Shown below are 10 tin-doped crystals that contain oxygen with their change in volume per atom, gap between filled and empty levels and distance to the site's neighbours. All values were calculated with PBEsol using VASP.

| crystal | crystal structure | defect | change in volume (%) | gap between filled and empty levels (eV) | mean distance to neighbours (Å) |
|---|---|---|---|---|---|
| Ta2O5 | Cmmm | Sn-doped, cell of 28 atoms | 1.2 | 0.00 | 2.0543 |
| BaSrTi2O6 | Cm | Sn-doped, cell of 30 atoms | 2.0 | 2.17 | 2.0504 |
| LaTaO4 | Cmc2_1 | Sn-doped, cell of 24 atoms | -0.4 | 0.15 | 2.0555 |
| MgZnO2 | Pm | Sn-doped, cell of 24 atoms | 4.1 | 0.44 | 2.2311 |
| SrTiO3 | I4/mcm | Sn-doped, cell of 40 atoms | 1.5 | 2.00 | 2.0324 |
| MgMn2O4 | Fddd | Sn-doped, cell of 28 atoms | 2.8 | 0.00 | 2.0650 |
| MgZnAl4O8 | F-43m | Sn-doped, cell of 28 atoms | 5.4 | 0.00 | 2.1661 |
| Sc2SO2 | P6_3/mmc | Sn-doped, cell of 30 atoms | 1.7 | 0.00 | 2.2395 |
| Zr3HfO8 | Pmm2 | Sn-doped, cell of 24 atoms | 0.8 | 3.87 | 2.0111 |
| ScAlGa2O6 | R3 | Sn-doped, cell of 40 atoms | 3.2 | 0.00 | 2.1759 |

As a rule, a larger gap between filled and empty levels goes with a smaller distance to the site's neighbours, though the pattern is not strict. Sn-doped MgZnO2 and Sn-doped Ta2O5 go against this tendency. The gap between filled and empty levels of Sn-doped MgZnO2 is larger (0.44 eV against 0.00 eV), while its distance to the site's neighbours is larger: 2.2311 Å against 2.0543 Å.